Calculations with SG4 in VASP were performed for 6 point defects in crystals that contain indium, and the resulting substitution energy and distance to the site's neighbours are collected in the table below.

```
crystal      crystal structure                      defect  substitution energy (eV)  mean distance to neighbours (Å)
InP                  rock salt   S-doped, cell of 32 atoms                    -1.314                             2.75
InPt7                    Fm-3m  Ga-doped, cell of 64 atoms                    -0.386                             2.75
Al6InSb7                   R3m  Ga-doped, cell of 56 atoms                    -0.239                             2.63
GaInCuAgSe4                I-4  Cd-doped, cell of 32 atoms                     0.245                             2.64
In2Ni3Se2                 R-3m   N-doped, cell of 28 atoms                     1.688                             1.85
InN                   wurtzite  Bi-doped, cell of 36 atoms                     1.797                             2.30
```

Crystals with a larger distance to the site's neighbours mostly have a lower substitution energy. This does not hold for Cd-doped GaInCuAgSe4 and Ga-doped Al6InSb7. The distance to the site's neighbours of Cd-doped GaInCuAgSe4 is larger (2.64 Å against 2.63 Å), but its substitution energy is higher (0.245 eV against -0.239 eV).